### Computed band gap and electron affinity of films with (11-20) faces

For 13 films with (11-20) faces we calculated the band gap and electron affinity with PBE+D4 in VASP 6.6.1, and the results are gathered in the table below. The crystal structures used here had been relaxed beforehand with PBEsol.

| crystal | crystal structure | film | band gap (eV) | electron affinity (eV) |
|---|---|---|---|---|
| GaAlAs2(11-20) | P3m1 | 6.0 Å | 0.839 | 4.5 |
| GaAs(11-20) | wurtzite | 6.0 Å | 0.841 | 4.4 |
| In2AsP(11-20) | R3m | 10.6 Å | 0.914 | 4.1 |
| GaIn2SbAs2(11-20) | P3m1 | 8.6 Å | 0.878 | 3.9 |
| Cd2SeS(11-20) | R3m | 4.2 Å | 2.027 | 3.8 |
| CaAl2Si2(11-20) | P-3m1 | 8.3 Å | 0.387 | 3.5 |
| ZnS(11-20) | wurtzite | 5.7 Å | 2.861 | 3.3 |
| LiInAsCl(11-20) | R3m | 4.2 Å | 2.182 | 3.2 |
| K3Ca3Se2C3O7F3(11-20) | – | 8 Å, Se at the surface | 2.797 | 2.3 |
| K3Ca3C3S2O7F3(11-20) | – | 8 Å, S at the surface | 3.390 | 2.1 |
| KNaI2(11-20) | R-3m | 7.1 Å | 3.215 | 2.0 |
| Ca2BrN(11-20) | R-3m | 7.3 Å | 1.223 | 1.8 |
| KCaCO3F(11-20) | – | 8 Å, O at the surface | 3.916 | 1.8 |

Of all the crystals in the table, KCaCO3F(11-20) has the largest band gap at 3.916 eV, while CaAl2Si2(11-20) has the smallest at 0.387 eV. As a rule of thumb for this table, a larger band gap goes along with a smaller electron affinity, though not in every case.

ZnS(11-20) and Ca2BrN(11-20) break the pattern: ZnS(11-20) has the larger band gap of the two (2.861 eV versus 1.223 eV), and still its electron affinity (3.3 eV) is larger than that of Ca2BrN(11-20) (1.8 eV). If we separate out the 4 crystals that contain potassium, their mean band gap is 3.329 eV, against 1.350 eV for the remainder of the table.